For 6 crystals of space group R-3c, the band gaps were computed with LDA. The program used was the unnamed code. The table summarises the results. The mean atomic mass given in the table is not a result of the calculations. It follows directly from the chemical formula.

| crystal | mean atomic mass (u) | band gap (eV) |
|---|---|---|
| Ga2O3 | 37.49 | 3.0 |
| InF3 | 42.95 | 4.3 |
| LiNbO3 | 29.57 | 2.6 |
| In2O3 | 55.53 | 1.3 |
| Al2O3 | 20.39 | 6.4 |
| BaCeO3 | 65.09 | 2.2 |

Among these crystals, the band gap is largest for Al2O3 and smallest for In2O3, with values of 6.4 eV and 1.3 eV respectively. The table suggests an inverse connection between mean atomic mass and band gap. Crystals with a higher mean atomic mass usually show a smaller band gap. The trend does not hold for InF3 and LiNbO3. Although the mean atomic mass of InF3 is higher (42.95 u compared with 29.57 u), its band gap of 4.3 eV is larger than the 2.6 eV of LiNbO3. The series Al2O3 6.4 eV, Ga2O3 3.0 eV, In2O3 1.3 eV is instructive. Only one element changes, moving down a group of the periodic table, and the band gap falls at every step. One should keep in mind that LDA usually underestimates band gaps compared with measurement.